**Calculated density, formation energy, volume per atom and shear modulus for crystals of space group P-3m1 that contain carbon**

The table lists the density, formation energy, volume per atom and shear modulus of 8 crystals of space group P-3m1 that contain carbon, calculated with PET-OMat-S in UPET.

```
crystal       density (g/cm³)  formation energy (eV/atom)  volume per atom (Å³)  shear modulus (GPa)
Hf3Al2W3C4               12.0                     −0.4581                  13.7                118.5
Ti3Al2W3C4                8.8                     −0.5009                  12.5                127.6
HfTaVC3                  11.3                     −0.6853                  10.9                185.4
NbAlSiC                   4.8                     −0.0025                  13.8                 30.7
Hf4Cr2CN                 11.2                     −0.4634                  15.6                 71.6
Ti2RuC2N                  6.6                     −0.6415                   9.9                123.1
Ti4Ta2CrAlC4              7.4                     −0.6281                  12.8                114.6
Zr3Al2W3C4                9.2                     −0.4329                  14.0                109.0
```

For the majority of entries, a larger volume per atom is accompanied by a lower shear modulus. Comparing Hf3Al2W3C4 with Ti4Ta2CrAlC4 gives a counterexample. The volume per atom of Hf3Al2W3C4 (13.7 Å³) exceeds that of Ti4Ta2CrAlC4 (12.8 Å³), while the shear modulus of Hf3Al2W3C4 (118.5 GPa) is higher than that of Ti4Ta2CrAlC4 (114.6 GPa). Replacing one element by its heavier group homologue, as in Ti3Al2W3C4 127.6 GPa, Zr3Al2W3C4 109.0 GPa, Hf3Al2W3C4 118.5 GPa, changes the shear modulus in no single direction.